# Films that contain arsenic: electron affinity, surface energy and ionisation energy

The table lists 8 films that contain arsenic with their electron affinity, surface energy and ionisation energy, calculated with PBE in SIESTA.

| crystal | crystal structure | film | electron affinity (eV) | surface energy (J/m²) | ionisation energy (eV) |
|---|---|---|---|---|---|
| BaCd2As2(10-11) | P-3m1 | 7.1 Å | 2.62 | 0.375 | 3.47 |
| Na4VSbAs4(010) | I222 | 14.0 Å | 3.49 | 0.486 | 3.54 |
| CaAl2GaAs(11-20) | P3m1 | 4.2 Å | 3.27 | 0.695 | 3.96 |
| Ga3SbAs2(11-20) | P3m1 | 6.3 Å | 4.46 | 0.531 | 4.79 |
| GaIn5As6(010) | Cm | 6.5 Å | 4.20 | 0.516 | 4.84 |
| GaIn3As4(11-20) | R3m | 8.6 Å | 3.93 | 0.448 | 4.89 |
| In5As4P(100) | I-4m2 | 8.7 Å | 3.96 | 0.485 | 4.90 |
| Ga2AsN(11-20) | P3m1 | 7.3 Å | 4.32 | 0.082 | 4.91 |

The highest ionisation energy in the table is found for Ga2AsN(11-20) (4.91 eV), the lowest for BaCd2As2(10-11) (3.47 eV). As a rule, the electron affinity rises with the ionisation energy in this table. Against the tendency, the electron affinity of In5As4P(100) is smaller than that of Ga3SbAs2(11-20) (3.96 eV against 4.46 eV), although In5As4P(100) has the higher ionisation energy (4.90 eV against 4.79 eV). Averaged over the 3 crystals that contain indium, the ionisation energy is 4.88 eV. Over the remaining crystals it is 4.13 eV.